## Computed band gap and effective hole mass of selected crystals that contain selenium

The calculations used HSE06 as implemented in the unnamed plane-wave code. They were carried out for 6 crystals that contain selenium. The table gives the resulting band gap and effective hole mass. The geometries come from a prior relaxation with PBEsol.

| crystal | structure | band gap (eV) | hole mass (mₑ) |
|---|---|---|---|
| Li2SeC2SN2 | Pm | 5.21 | 1.241 |
| Au2SeC2SN2 | Pm | 2.84 | 0.918 |
| Ag2SeC2SN2 | Pm | 3.11 | 0.608 |
| Cu2SeC2SN2 | Pm | 3.15 | 0.543 |
| Ga2HgSe2 | C2/m | 1.79 | 0.295 |
| Y2Se3 | P-3m1 | 1.84 | 0.288 |

Crystals with a larger band gap mostly have a larger effective hole mass as well. Cu2SeC2SN2 and Au2SeC2SN2 go against this tendency. Cu2SeC2SN2 has the larger band gap, 3.15 eV against 2.84 eV. Yet its effective hole mass is smaller, 0.543 mₑ against 0.918 mₑ. The effective hole mass ranges from 0.288 mₑ for Y2Se3 to 1.241 mₑ for Li2SeC2SN2.